Calculated density, bulk modulus and elastic constant C11 of crystals of two elements

For 11 crystals of two elements, the density, bulk modulus and elastic constant C11 were calculated with SevenNet-l3i5 using SevenNet, and the values are given below.

| crystal | structure | density (g/cm³) | bulk modulus (GPa) | C11 (GPa) |
|---|---|---|---|---|
| V2N | I4_1/amd | 6.1 | 268.15 | 542 |
| ZrO2 | P4_2/nmc | 5.8 | 158.61 | 329 |
| AlRu | CsCl type | 7.8 | 208.19 | 329 |
| Pd3Ru | Cu3Au type | 11.6 | 195.21 | 247 |
| TiCo3 | Cu3Au type | 8.0 | 141.38 | 164 |
| RuSi | P2_13 | 8.0 | 125.09 | 159 |
| Al5Ru | I4/mcm | 3.9 | 104.71 | 133 |
| Si5Sn | P3m1 | 3.2 | 69.06 | 122 |
| Th5Sb3 | P6_3/mcm | 10.6 | 72.21 | 122 |
| Cu2S | antifluorite | 6.2 | 105.97 | 113 |
| CuI | wurtzite | 5.7 | 41.01 | 59 |

Crystals with a higher elastic constant C11 tend to have a higher bulk modulus as well. One exception is given by Si5Sn, whose elastic constant C11 (122 GPa) is higher than that of Cu2S (113 GPa) while its bulk modulus (69.06 GPa) is lower than that of Cu2S (105.97 GPa).